The density of states near the Fermi level and defect formation energy of 11 niobium vacancies were obtained from PBEsol calculations performed with VASP and are collected in the table.

| crystal | crystal structure | defect | DOS within 0.4 eV of the Fermi level (states/eV per atom) | defect formation energy (eV) |
|---|---|---|---|---|
| Nb2CS | P6_3/mmc | Nb vacancy, cell of 31 atoms | 0.38 | 2.0 |
| Zr2Nb3SiCN3 | Cm | Nb vacancy (6-fold site), cell of 29 atoms | 0.38 | 2.0 |
| TaNbN | P31m | Nb vacancy, cell of 26 atoms | 0.38 | 3.2 |
| Nb2CN | P3m1 | Nb vacancy (next to 3 C and 1 N), cell of 35 atoms | 0.56 | 3.6 |
| TaNbW2 | P2/m | Nb vacancy, cell of 31 atoms | 0.70 | 3.9 |
| TiNbMoSi6 | P2 | Nb vacancy, cell of 35 atoms | 0.34 | 3.9 |
| Ta2NbN3 | P-6 | Nb vacancy, cell of 35 atoms | 0.20 | 4.4 |
| Ta2NbC3 | P-6m2 | Nb vacancy, cell of 35 atoms | 0.31 | 4.6 |
| NbW4 | I4/mmm | Nb vacancy, cell of 24 atoms | 0.59 | 4.9 |
| TaNbVC3 | P3m1 | Nb vacancy, cell of 23 atoms | 0.34 | 4.9 |
| Nb2C | CdI2 type | Nb vacancy, −1% biaxial strain in the (0001) plane, cell of 26 atoms | 0.56 | 5.0 |

From the values obtained, no clear connection between the defect formation energy and the density of states near the Fermi level is found.

Only neutral defects are treated here, and the pure elements serve as the reservoir for exchanged atoms in the energies.